This table gathers calculated values of density and volume per atom for 9 crystals of space group Pmm2 that contain gallium. The calculations used PET-OMAD-S and were run in UPET. The mean atomic mass is set by the formula, not by the calculations.

<table>
<tr><th>crystal</th><th>mean atomic mass (u)</th><th>density (g/cm³)</th><th>volume per atom (Å³)</th></tr>
<tr><td>YAl3Ga2N6</td><td>33</td><td>5.6</td><td>9.79</td></tr>
<tr><td>GaCu6Sn</td><td>71</td><td>9.2</td><td>12.91</td></tr>
<tr><td>Ta3Nb3Ga2</td><td>120</td><td>11.9</td><td>16.83</td></tr>
<tr><td>ScTiGa2</td><td>58</td><td>5.4</td><td>17.89</td></tr>
<tr><td>AlGa3Sb2N2</td><td>63</td><td>5.7</td><td>18.39</td></tr>
<tr><td>Ga3InAs3N</td><td>70</td><td>5.7</td><td>20.62</td></tr>
<tr><td>Al5GaAsP5</td><td>36</td><td>2.9</td><td>20.79</td></tr>
<tr><td>AlGa5As6</td><td>69</td><td>5.0</td><td>22.76</td></tr>
<tr><td>AlGaInAs3</td><td>73</td><td>4.9</td><td>24.49</td></tr>
</table>

- AlGaInAs3 shows the largest volume per atom in the table, at 24.49 Å³, while YAl3Ga2N6 shows the smallest, at 9.79 Å³.
- The density and the volume per atom broadly move in opposite directions: where the density is higher, the volume per atom is mostly smaller.
- The trend does not hold for Ta3Nb3Ga2 and YAl3Ga2N6. Although Ta3Nb3Ga2 has the higher density (11.9 g/cm³ versus 5.6 g/cm³), its volume per atom of 16.83 Å³ is larger than the 9.79 Å³ of YAl3Ga2N6.
- What makes Ta3Nb3Ga2 denser than YAl3Ga2N6, even with more volume per atom, is the mean atomic mass of its atoms, 120 u compared with 33 u.

Not all of these crystals are known to be makeable, since calculations of this kind cannot show that, and some exist only on paper.